This table holds gap between filled and empty levels and maximum atomic spin moment for 8 antimony-doped crystals, all calculated in CP2K 2026.2 at the PBE level.

```
crystal    crystal structure                                                                 defect  gap between filled and empty levels (eV)  max. spin moment of an atom (μB)
MgZnF4               P-42_1m                                             Sb-doped, cell of 24 atoms                                     0.417                               0.9
SiO2                     R32                                             Sb-doped, cell of 27 atoms                                     0.869                               0.5
Si5GeN8                  I-4                                             Sb-doped, cell of 28 atoms                                     0.000                               0.3
GaS                        –                                      Sb-doped, sheet, cell of 36 atoms                                     0.148                               0.5
HfSiC2                   R3m  Sb-doped, +2.25% biaxial strain in the (0001) plane, cell of 28 atoms                                     0.000                               0.2
Si3Ge3N8                  Pm                                             Sb-doped, cell of 28 atoms                                     0.000                               0.4
Si2GeN4                   Pm                                             Sb-doped, cell of 28 atoms                                     0.372                               0.5
HfSnSe2S2                 C2                                             Sb-doped, cell of 30 atoms                                     0.000                               0.2
```

A larger maximum atomic spin moment generally goes with a larger gap between filled and empty levels, though not in every case. Compare Sb-doped MgZnF4 and Sb-doped SiO2: maximum atomic spin moment is 0.9 μB and 0.5 μB, gap between filled and empty levels is 0.417 eV and 0.869 eV. So Sb-doped MgZnF4 has the larger maximum atomic spin moment but the smaller gap between filled and empty levels.